### Calculated mean nearest-neighbour distance and Debye temperature of crystals of three elements

Calculations with HSE06 in VASP gave the mean nearest-neighbour distance and Debye temperature shown here. The table contains 6 crystals of three elements.

| crystal | mean nearest-neighbour distance (Å) | elastic Debye temperature (K) |
|---|---|---|
| GaAgSe2 (I-42d) | 2.4845 | 214.47 |
| CdSiAs2 (I-42d) | 2.4337 | 307.52 |
| GaInP2 (P3m1) | 2.4144 | 364.40 |
| MgZnO2 (P3m1) | 1.9764 | 499.52 |
| LiTaO3 (cubic perovskite) | 2.1245 | 611.69 |
| B2AsP (P-4m2) | 1.9942 | 854.13 |

The mean nearest-neighbour distance ranges from 1.9764 Å for MgZnO2 to 2.4845 Å for GaAgSe2. A larger mean nearest-neighbour distance tends to go with a lower Debye temperature. The rule does not hold for every pair. LiTaO3 and MgZnO2 go against this tendency. LiTaO3 has the larger mean nearest-neighbour distance of the two (2.1245 Å against 1.9764 Å). Yet its Debye temperature is higher (611.69 K against 499.52 K). The mean nearest-neighbour distance is almost equal for MgZnO2 (1.9764 Å) and B2AsP (1.9942 Å). The Debye temperature is 499.52 K for MgZnO2 and 854.13 K for B2AsP.